Crystals that contain nitrogen, with calculated density of states near the Fermi level, density and volume per atom

The table below gives density of states near the Fermi level, density and volume per atom for 8 crystals that contain nitrogen, calculated with r2SCAN using VASP. The mean atomic mass is included for reference. It follows from the formula and involves no calculation of the crystal.

<table>
<tr><th>crystal</th><th>structure</th><th>DOS within 0.2 eV of the Fermi level (states/eV per atom)</th><th>mean atomic mass (u)</th><th>density (g/cm³)</th><th>volume per atom (Å³)</th></tr>
<tr><td>TiTa2NbN4</td><td>I-4m2</td><td>0.444</td><td>69.8</td><td>11.117</td><td>10.43</td></tr>
<tr><td>HfTi3N4</td><td>Cmmm</td><td>0.409</td><td>47.3</td><td>7.784</td><td>10.08</td></tr>
<tr><td>Zr2MoN</td><td>P6_3/mmc</td><td>0.961</td><td>73.1</td><td>7.594</td><td>15.98</td></tr>
<tr><td>Zr2NbCN2</td><td>P3m1</td><td>0.319</td><td>52.6</td><td>7.301</td><td>11.96</td></tr>
<tr><td>Ti2NbN3</td><td>Immm</td><td>0.404</td><td>38.4</td><td>6.420</td><td>9.94</td></tr>
<tr><td>Ti3V2C2N3</td><td>R3m</td><td>0.440</td><td>31.2</td><td>5.534</td><td>9.35</td></tr>
<tr><td>Ti2VCN2</td><td>P3m1</td><td>0.445</td><td>31.1</td><td>5.506</td><td>9.38</td></tr>
<tr><td>Ti5C2N3</td><td>R-3m</td><td>0.313</td><td>30.5</td><td>5.187</td><td>9.78</td></tr>
</table>

The highest density here is that of TiTa2NbN4, 11.117 g/cm³, and the lowest is that of Ti5C2N3, 5.187 g/cm³. Across the table, a higher density tends to go with a higher mean atomic mass. TiTa2NbN4 and Zr2MoN go against this tendency. TiTa2NbN4 has the higher density of the two (11.117 g/cm³ against 7.594 g/cm³), yet its mean atomic mass (69.8 u) is lower than that of Zr2MoN (73.1 u). For Zr2MoN the atoms are heavier than for TiTa2NbN4, but they are spread over more space (15.98 Å³ per atom against 10.43 Å³). This makes Zr2MoN the less dense one. If you separate the 4 crystals that contain carbon from the others, their mean density is 5.882 g/cm³, against 8.229 g/cm³ for the remainder.